# Defect formation energy and density of states near the Fermi level of point defects in crystals that contain germanium

For 9 point defects in crystals that contain germanium, we calculated the defect formation energy and density of states near the Fermi level with PBE, using VASP. The results are collected in the table below.

| crystal | crystal structure | defect | defect formation energy (eV) | DOS within 0.4 eV of the Fermi level (states/eV per atom) |
|---|---|---|---|---|
| Ni3IrSi2Ge2 | I4mm | Si-on-Ge antisite (6-fold site), cell of 32 atoms | −0.59 | 0.245 |
| Ge2Sn | P3m1 | Ge-on-Sn antisite (site 3 of 4), cell of 36 atoms | −0.39 | 0.134 |
| Ti2SiGe | C2/m | Ti-on-Ge antisite, +2.4% biaxial strain in the (001) plane, cell of 36 atoms | −0.24 | 0.722 |
| Si3Ge5Sn2 | R3m | Si vacancy (site 1 of 3), cell of 29 atoms | 0.67 | 0.216 |
| Co2Ni2SiGe | Pm | Ni vacancy (next to 5 Co, 3 Ge, 3 Ni and 2 Si), cell of 23 atoms | 1.20 | 0.770 |
| W3Si4Ge2 | Fmm2 | Si vacancy (next to 2 Ge, 3 Si and 5 W), cell of 26 atoms | 2.12 | 0.349 |
| Ge3Sn | P-4m2 | Sn interstitial, cell of 33 atoms | 2.59 | 0.146 |
| Pd2Pt2Si3Ge | Pm | Si interstitial, cell of 33 atoms | 2.90 | 0.289 |
| TaGe2 | P6_222 | Ge-on-Ta antisite, cell of 27 atoms | 3.39 | 0.339 |

The highest density of states near the Fermi level belongs to the Ni vacancy in Co2Ni2SiGe, at 0.770 states/eV per atom. The lowest belongs to the Ge-on-Sn antisite in Ge2Sn, at 0.134 states/eV per atom. The density of states near the Fermi level does not follow the defect formation energy in any clear way in this set. If we take only the 3 crystals that contain tin, the mean density of states near the Fermi level is 0.165 states/eV per atom, compared with 0.452 states/eV per atom for the remaining ones. For the defect energies, the defects are taken as neutral and the atoms are exchanged with the pure elements.